# Crystals that contain gold: volumes per atom

For this exercise I calculated the volumes per atom of 7 crystals that contain gold with r2SCAN, running VASP, and collected the results in the table below. Only the mean atomic mass is not a calculated result here. The formula determines it.

```
crystal    structure  volume per atom (Å³)  mean atomic mass (u)
BaAu5         P6/mmm                 22.36                187.03
Cs4Au7Sn2       R-3m                 31.66                165.22
In2AgAu         P3m1                 21.64                133.62
Au4As5P           Cm                 22.11                119.35
MgAuPd6       P4/mmm                 15.38                107.47
CaAuGe         P-62m                 20.89                103.23
Ga8AgAu         C222                 18.47                 86.26
```

On the whole, mean atomic mass rises with volume per atom in this table, though not in every case. Compare Cs4Au7Sn2 with BaAu5: with volume per atom values of 31.66 Å³ and 22.36 Å³, the volume per atom of Cs4Au7Sn2 is larger. Its mean atomic mass, however, is lower, at 165.22 u against 187.03 u.

The volume per atom ranges from 15.38 Å³ for MgAuPd6 up to 31.66 Å³ for Cs4Au7Sn2. The volume per atom of BaAu5 (22.36 Å³) is close to that of Au4As5P (22.11 Å³). Their mean atomic masses, 187.03 u and 119.35 u, differ clearly.